### The formation energy, volume per atom and density of crystals of four elements from calculation

We calculated the formation energy, volume per atom and density of 18 crystals of four elements with PBE, using VASP 6.6.1, and collected the results in the table below.

| crystal | formation energy (eV/atom) | volume per atom (Å³) | density (g/cm³) |
|---|---|---|---|
| Zn3Hg2Se2S3 (R3m) | −0.477 | 24.13 | 5.858 |
| Sc2CrFeO6 (R3) | −2.558 | 10.93 | 4.463 |
| Sn4TeSeS2 (I-4m2) | −0.336 | 27.86 | 5.554 |
| Ba2CaMoO6 (Fm-3m) | −2.722 | 15.11 | 5.567 |
| Zr2HfTiO8 (P-4m2) | −3.288 | 11.13 | 6.674 |
| YSc3AlN5 (Imm2) | −1.621 | 11.64 | 4.575 |
| AlIn4As4P (I4mm) | −0.056 | 22.80 | 5.949 |
| Ag2SiPbS4 (C2/m) | −0.188 | 22.15 | 5.428 |
| ZrHfCu2Si4 (P4mm) | −0.502 | 15.47 | 6.832 |
| CdSnTeSe (Cm) | −0.362 | 29.32 | 6.198 |
| Al8CoCu2Pt (C222) | −0.365 | 14.97 | 5.518 |
| KNaTe2H2 (Pm) | −0.422 | 29.03 | 3.044 |
| MgGe2TeO6 (Fm-3m) | −1.136 | 12.14 | 5.376 |
| ZrZn2AuPd4 (R-3m) | −0.499 | 16.21 | 10.816 |
| BaCaHf2O6 (Fm-3m) | −3.313 | 14.33 | 7.305 |
| In2CuAgSe4 (I-4) | −0.430 | 27.15 | 5.481 |
| Cd6HgTe6Se (Cm) | −0.433 | 35.34 | 5.771 |
| InCuPtSn (F-43m) | 0.095 | 19.14 | 10.677 |

The calculations placed InCuPtSn at the top of the range in formation energy, with 0.095 eV/atom, and BaCaHf2O6 at the bottom, with −3.313 eV/atom. In general, a higher formation energy went together with a larger volume per atom, although not in every case. One deviation concerned InCuPtSn and Cd6HgTe6Se. Although InCuPtSn had the higher formation energy, with 0.095 eV/atom against −0.433 eV/atom, its volume per atom (19.14 Å³) was smaller than that of Cd6HgTe6Se (35.34 Å³). AlIn4As4P and KNaTe2H2 formed a further exception: the formation energy of AlIn4As4P was higher (−0.056 eV/atom against −0.422 eV/atom), whereas its volume per atom was smaller (22.80 Å³ against 29.03 Å³). The mean formation energy was −2.603 eV/atom among the 5 crystals that contain oxygen and −0.430 eV/atom among the others.